The mean nearest-neighbour distance and band gap of 10 crystals that contain hafnium were computed with SIESTA 5.4.2, using LDA+U, and are shown in the following table. The mean atomic mass column needs no calculation, since it follows from the formula alone.

| crystal | mean nearest-neighbour distance (Å) | band gap (eV) | mean atomic mass (u) |
|---|---|---|---|
| HfTiPb2O6 (P4mm) | 2.085 | 2.00 | 73.7 |
| CaHfPb2O6 (P4mm) | 2.131 | 1.05 | 72.9 |
| CaHf2PbO6 (Pmm2) | 2.092 | 3.25 | 70.0 |
| HfTi2Pb3O9 (P4mm) | 2.070 | 1.93 | 69.3 |
| HfZnO3 (R-3) | 2.009 | 4.29 | 58.4 |
| HfGeSn2O8 (Cmm2) | 1.971 | 1.60 | 51.4 |
| Zr2HfTiO8 (C222) | 2.001 | 3.17 | 44.7 |
| ZrHfTiGeO8 (P2) | 1.934 | 3.30 | 43.2 |
| HfTi3O8 (Immm) | 1.959 | 2.25 | 37.5 |
| ZrHfTi6O16 (Pmmm) | 1.960 | 2.24 | 33.9 |

Crystals with a higher mean atomic mass mostly have a larger mean nearest-neighbour distance as well. The tendency does not hold for ZrHfTiGeO8 and ZrHfTi6O16. With 43.2 u against 33.9 u, ZrHfTiGeO8 has the higher mean atomic mass, but with 1.934 Å against 1.960 Å, its mean nearest-neighbour distance is smaller.